**Band gaps of crystals of space group R3m**

Table of band gaps, calculated with r2SCAN+D4 in VASP, covering 11 crystals of space group R3m. All crystal structures had first been relaxed with r2SCAN+D3(BJ). The mean atomic mass is not a calculated result but follows from the formula.

```json
[
  {"crystal": "BiSbTe3", "mean atomic mass (u)": 142.71, "band gap (eV)": 0.487},
  {"crystal": "Bi4Te3O3", "mean atomic mass (u)": 126.67, "band gap (eV)": 0.644},
  {"crystal": "AlBiSb2Te6", "mean atomic mass (u)": 124.51, "band gap (eV)": 0.000},
  {"crystal": "GaTlTeSe", "mean atomic mass (u)": 120.17, "band gap (eV)": 0.000},
  {"crystal": "GaAuTeSe", "mean atomic mass (u)": 118.32, "band gap (eV)": 0.000},
  {"crystal": "Sb2Te2Se", "mean atomic mass (u)": 115.54, "band gap (eV)": 0.434},
  {"crystal": "GaInTeSe", "mean atomic mass (u)": 97.78, "band gap (eV)": 0.385},
  {"crystal": "InSe", "mean atomic mass (u)": 96.90, "band gap (eV)": 0.820},
  {"crystal": "InSbSe3", "mean atomic mass (u)": 94.70, "band gap (eV)": 0.674},
  {"crystal": "GaSe", "mean atomic mass (u)": 74.35, "band gap (eV)": 1.438},
  {"crystal": "AlSe", "mean atomic mass (u)": 52.98, "band gap (eV)": 1.506}
]
```

There is a general tendency here for a larger band gap to go with a lower mean atomic mass. The trend fails for BiSbTe3 and GaAuTeSe. Although the band gap of BiSbTe3 is larger (0.487 eV, against 0.000 eV), its mean atomic mass is higher, at 142.71 u against 118.32 u. The same happens with Bi4Te3O3 against GaInTeSe. Bi4Te3O3 shows the larger band gap, 0.644 eV to 0.385 eV, while its mean atomic mass of 126.67 u is higher than the 97.78 u of GaInTeSe. Moving one element down its group gives AlSe 1.506 eV, GaSe 1.438 eV, InSe 0.820 eV, a drop in the band gap at every step.